**Computed density and lattice parameter b across crystals of space group Pmmm that contain chlorine**

For 13 crystals of space group Pmmm that contain chlorine, we calculated the density and lattice parameter b using PBEsol as implemented in GPAW, and the results are collected here.

```
crystal        density (g/cm³)  b (Å)
Ti2NClF2                 3.842  3.895
CsGeI2Cl                 4.545  5.156
CsSnI2Cl                 4.421  5.433
Cs2GeSnBrCl5             3.765  5.471
Cs2GeSnBr4Cl2            4.132  5.542
CsPbI2Cl                 4.957  5.544
Cs2GeSnBr3Cl3            4.043  5.634
CsBaI2Cl                 3.807  5.805
Ca6As2Br3Cl3             3.166  5.836
KPbIBrCl                 3.958  5.859
RbPbIBrCl                4.308  5.876
Cs2Pb2Br3Cl3             4.495  5.895
CsPbIBrCl                4.651  5.902
```

Among these crystals, CsPbIBrCl has the largest lattice parameter b (5.902 Å) and Ti2NClF2 the smallest (3.895 Å). The lattice parameter b does not follow the density in any obvious way here. For the 8 crystals that contain bromine, the lattice parameter b averages 5.752 Å. The other crystals average 5.167 Å.